Listed below are 13 arsenic-doped crystals together with their distance to the site's neighbours and change in volume per atom. The values come from LDA calculations performed in VASP 6.6.1.

```json
[
  {"crystal": "SrCaO2", "crystal structure": "R-3m", "defect": "As-doped, cell of 28 atoms", "mean distance to neighbours (Å)": 2.74, "change in volume (%)": 5.84},
  {"crystal": "In3SbP2", "crystal structure": "P3m1", "defect": "As-doped, cell of 24 atoms", "mean distance to neighbours (Å)": 2.63, "change in volume (%)": 0.82},
  {"crystal": "Hg3Te2Se", "crystal structure": "P3m1", "defect": "As-doped, cell of 24 atoms", "mean distance to neighbours (Å)": 2.55, "change in volume (%)": -0.76},
  {"crystal": "WS2", "crystal structure": "P6_3/mmc", "defect": "As-doped, +3% biaxial strain in the (0001) plane, cell of 24 atoms", "mean distance to neighbours (Å)": 2.53, "change in volume (%)": -0.81},
  {"crystal": "Ge3Sn", "crystal structure": "Pmn2_1", "defect": "As-doped, cell of 32 atoms", "mean distance to neighbours (Å)": 2.52, "change in volume (%)": -0.80},
  {"crystal": "WSe2", "crystal structure": "P6_3/mmc", "defect": "As-doped, −0.5% biaxial strain in the (0001) plane, cell of 24 atoms", "mean distance to neighbours (Å)": 2.51, "change in volume (%)": -1.56},
  {"crystal": "Si5Ge4Sn3", "crystal structure": "P3m1", "defect": "As-doped, cell of 36 atoms", "mean distance to neighbours (Å)": 2.49, "change in volume (%)": 0.20},
  {"crystal": "SiGe", "crystal structure": "P3m1", "defect": "As-doped, cell of 36 atoms", "mean distance to neighbours (Å)": 2.42, "change in volume (%)": 0.22},
  {"crystal": "AlGa4P5", "crystal structure": "R3m", "defect": "As-doped, cell of 30 atoms", "mean distance to neighbours (Å)": 2.41, "change in volume (%)": 0.78},
  {"crystal": "CsPt2Se3", "crystal structure": "R-3m", "defect": "As-doped, cell of 24 atoms", "mean distance to neighbours (Å)": 2.41, "change in volume (%)": 0.40},
  {"crystal": "CeOs4P12", "crystal structure": "Im-3", "defect": "As-doped, cell of 34 atoms", "mean distance to neighbours (Å)": 2.40, "change in volume (%)": 0.73},
  {"crystal": "Ga2InN3", "crystal structure": "P3m1", "defect": "As-doped, cell of 24 atoms", "mean distance to neighbours (Å)": 2.34, "change in volume (%)": 5.99},
  {"crystal": "S", "crystal structure": "P3_121", "defect": "As-doped, +1.5% biaxial strain in the (0001) plane, cell of 24 atoms", "mean distance to neighbours (Å)": 2.27, "change in volume (%)": -0.11}
]
```

Comparing the distance to the site's neighbours with the change in volume per atom across the table reveals no consistent pattern. The changes in volume per atom range from -1.56 % for As-doped WSe2 to 5.99 % for As-doped Ga2InN3.